### Calculated effective hole mass, maximum zone-centre phonon frequency without LO shift and effective electron mass of crystals that contain bismuth

For 11 crystals that contain bismuth, the effective hole mass, maximum zone-centre phonon frequency without LO shift and effective electron mass were calculated with r2SCAN+D3(BJ) using VASP 6.6.1, and the results are collected below.

| crystal | structure | hole mass (mₑ) | max. phonon at Γ, no LO shift (cm⁻¹) | electron mass (mₑ) |
|---|---|---|---|---|
| BiTeF | P6_3mc | 0.4 | 216.82 | 0.29 |
| BiSbTe3 | P2/m | 0.1 | 162.51 | 0.12 |
| BiTeBr | Pnma | 1.6 | 154.18 | 0.27 |
| Bi2Te2Se | R-3m | 0.2 | 155.76 | 0.11 |
| Bi2Te3 | R-3m | 0.2 | 146.27 | 0.12 |
| BiTeCl | P6_3mc | 0.8 | 196.54 | 0.22 |
| Bi2O3 | Fd-3m | 3.2 | 631.44 | 0.53 |
| Bi4Te4SeS | P2/m | 0.2 | 184.37 | 0.11 |
| BiSbSe3 | R3m | 0.2 | 199.76 | 0.14 |
| BiSbTe3 | R3m | 0.1 | 164.93 | 0.12 |
| BiBrO | P4/nmm | 1.0 | 473.68 | 0.37 |

The maximum zone-centre phonon frequency without LO shift is usually higher where the effective electron mass is larger. Exceptions exist. One is BiTeBr, whose effective electron mass of 0.27 mₑ is larger than the 0.11 mₑ of Bi4Te4SeS, while its maximum zone-centre phonon frequency without LO shift of 154.18 cm⁻¹ is lower than the 184.37 cm⁻¹ of Bi4Te4SeS. The highest maximum zone-centre phonon frequency without LO shift in the table belongs to Bi2O3 (631.44 cm⁻¹), the lowest maximum zone-centre phonon frequency without LO shift to Bi2Te3 (146.27 cm⁻¹).